### Crystals that contain iron: calculated density and volume per atom

For 11 crystals that contain iron, the density and volume per atom were calculated with EAM using LAMMPS, and the values are given below. Unlike the other columns, the mean atomic mass follows directly from the formula.

| crystal | structure | mean atomic mass (u) | density (g/cm³) | volume per atom (Å³) |
|---|---|---|---|---|
| FeNi | P4mm | 57.3 | 8.411 | 11.3 |
| FeNi | Fd-3m | 57.3 | 9.013 | 10.6 |
| FeCo | P2_1/m | 57.4 | 8.388 | 11.4 |
| FeCo | Cmme | 57.4 | 8.381 | 11.4 |
| FeNi3 | Pmmm | 58.0 | 8.697 | 11.1 |
| Fe4Co5Pt | Cmmm | 71.3 | 10.249 | 11.6 |
| FeNi9Pt2 | P4/mmm | 81.2 | 11.959 | 11.3 |
| FeNi3Pt | I4mm | 85.4 | 12.271 | 11.6 |
| Fe3Pd5 | Pmm2 | 87.5 | 10.657 | 13.6 |
| FeCo2Pt | Cm | 92.2 | 12.954 | 11.8 |
| FePt3 | P4/mmm | 160.3 | 19.124 | 13.9 |

The highest density in the table is found for FePt3 (19.124 g/cm³), the lowest for FeCo (Cmme) (8.381 g/cm³). A tendency is seen for the mean atomic mass to rise with the density: a higher density mostly goes with a higher mean atomic mass.

An exception is found in FeNi (P4mm) and FeCo (Cmme): the density of FeNi (P4mm) is higher (8.411 g/cm³ against 8.381 g/cm³), yet its mean atomic mass is lower (57.3 u against 57.4 u). A further exception is found for FeNi (Fd-3m) and FeCo (P2_1/m): the density of FeNi (Fd-3m) is higher (9.013 g/cm³ against 8.388 g/cm³), yet its mean atomic mass is lower (57.3 u against 57.4 u). Heavier atoms are found in FeCo (P2_1/m) than in FeNi (Fd-3m), yet FeCo (P2_1/m) is the less dense. Density equals the mean atomic mass divided by the volume per atom, and the volume per atom of FeCo (P2_1/m), 11.4 Å³, is sufficiently larger than that of FeNi (Fd-3m), 10.6 Å³, to explain this.